Values for formation energy, volume per atom and band gap of 17 crystals of space group P6_3/mmc come from r2SCAN+D3(BJ)-ATM calculations run in the unnamed code.

\begin{tabular}{lrrr}
\hline
crystal & formation energy (eV/atom) & volume per atom (Å³) & band gap (eV) \\
\hline
LiScO2 & -3.104 & 12.4 & 4.38 \\
RbScO2 & -2.699 & 16.3 & 1.57 \\
CuScO2 & -2.614 & 12.6 & 2.57 \\
LaCuO2 & -2.499 & 18.0 & 2.75 \\
ScAuO2 & -2.455 & 13.7 & 2.23 \\
LaAgO2 & -2.373 & 19.3 & 3.33 \\
Ga2O3 & -2.037 & 10.1 & 2.90 \\
GaCuO2 & -1.523 & 10.8 & 1.35 \\
TaS2 & -1.277 & 19.8 & 0.00 \\
LaGaAu & -0.848 & 23.5 & 0.00 \\
GaSe & -0.683 & 24.8 & 1.51 \\
InSe & -0.668 & 29.9 & 0.88 \\
WSe2 & -0.620 & 20.8 & 1.17 \\
TaC & -0.578 & 13.0 & 0.00 \\
GaTe & -0.421 & 30.7 & 0.60 \\
Ir3W & -0.359 & 14.4 & 0.00 \\
Ru2B3 & -0.358 & 9.3 & 0.00 \\
\hline
\end{tabular}

The band gap and the formation energy tend to move in opposite directions: larger band gap, lower formation energy. One exception is LaAgO2. Its band gap is larger than that of RbScO2 (3.33 eV vs 1.57 eV), but its formation energy is higher (-2.373 eV/atom vs -2.699 eV/atom). Mean band gap: 2.63 eV for the 8 crystals that contain oxygen, 0.46 eV for the others.